For 11 crystals that contain cadmium, the table gives the mean nearest-neighbour distances as calculated with B1WC in VASP. The mean atomic mass column is derived from the formula, not computed.

```
crystal,structure,mean atomic mass (u),mean nearest-neighbour distance (Å)
HgCdTe2,P3m1,142.05,2.804
Zn2CdO3,Cmc2_1,48.53,1.999
CdSnO3,R3c,55.82,2.072
CdTe,wurtzite,120.00,2.803
CdO,wurtzite,64.20,2.182
ZnCd3TeSe2S,Amm2,90.03,2.548
MnCdTe2,P-4m2,105.64,2.746
ZnCdSn2O6,R3,51.12,2.050
ZnCdO2,Cm,52.45,2.015
CdTe,zinc blende,120.00,2.806
ZnCd5O6,P31m,60.29,2.090
```

Crystals with a larger mean nearest-neighbour distance mostly have a higher mean atomic mass as well. ZnCdSn2O6 and ZnCdO2 are an exception. With 2.050 Å against 2.015 Å, ZnCdSn2O6 has the larger mean nearest-neighbour distance, yet its mean atomic mass of 51.12 u is lower than the 52.45 u of ZnCdO2.